## Calculated band gaps of crystals with the cubic perovskite structure

The table lists the band gaps of 8 crystals with the cubic perovskite structure, calculated with HSE06 in VASP. Structural relaxation had been done separately, with LDA. The mean atomic mass needed no calculation beyond the formula.

| crystal | mean atomic mass (u) | band gap (eV) |
|---|---|---|
| RbMgF3 | 33.4 | 10.13 |
| RbZnF3 | 41.6 | 6.47 |
| RbNiF3 | 40.2 | 6.30 |
| LaAlO3 | 42.8 | 4.95 |
| BaZrO3 | 55.3 | 4.75 |
| SrTiO3 | 36.7 | 3.36 |
| BaTiO3 | 46.6 | 3.22 |
| PbTiO3 | 60.6 | 2.67 |

As a tendency, crystals with a larger band gap showed a lower mean atomic mass. A counterexample was RbZnF3 compared with SrTiO3. Its band gap of 6.47 eV exceeded the 3.36 eV of SrTiO3, but its mean atomic mass of 41.6 u was higher than the 36.7 u of SrTiO3. The smallest band gap in the table belonged to PbTiO3 (2.67 eV), the largest to RbMgF3 (10.13 eV). For the crystals that contain oxygen, 5 in all, the mean band gap came to 3.79 eV. The others averaged 7.63 eV.